## Computed mean nearest-neighbour distance and density for crystals that contain lithium

Using PET-MAD-S 1.6 in UPET 0.3.1, mean nearest-neighbour distance and density were calculated for 12 crystals that contain lithium, and the table gives the results. The mean atomic mass needs no calculation of the crystal, since the formula fixes it.

\begin{tabular}{lrrrr}
\hline
crystal & structure & mean nearest-neighbour distance (Å) & mean atomic mass (u) & density (g/cm³) \\
\hline
Ba2LiPtAs2 & P-6m2 & 2.861 & 104.42 & 6.6 \\
LiAg & R-3m & 2.784 & 57.41 & 5.9 \\
Cs2LiScCl6 & R-3m & 2.732 & 53.04 & 3.2 \\
LiCdAs & half-Heusler & 2.714 & 64.76 & 5.2 \\
Na2Li2AsBr & R3m & 2.685 & 35.78 & 2.3 \\
NaLiSn4Cl10 & I422 & 2.675 & 53.70 & 3.4 \\
LiZnPd2 & Heusler & 2.597 & 71.29 & 8.8 \\
Na5LiS6 & Amm2 & 2.473 & 26.19 & 2.0 \\
LiTaS3 & R3c & 2.356 & 56.81 & 5.0 \\
RbLiF2 & C2/c & 2.071 & 32.60 & 3.5 \\
Li2TaNbO6 & R-3 & 1.977 & 38.37 & 6.0 \\
Li6TeO6 & R-3 & 1.903 & 20.40 & 3.4 \\
\hline
\end{tabular}

On the whole, the crystals with a larger mean nearest-neighbour distance are also those with a higher mean atomic mass, with some exceptions. Compare Cs2LiScCl6 with LiZnPd2: Cs2LiScCl6 has the larger mean nearest-neighbour distance, 2.732 Å against 2.597 Å, and still its mean atomic mass (53.04 u) is lower than that of LiZnPd2 (71.29 u). Looking at the mean nearest-neighbour distance alone, the range runs from 1.903 Å for Li6TeO6 to 2.861 Å for Ba2LiPtAs2.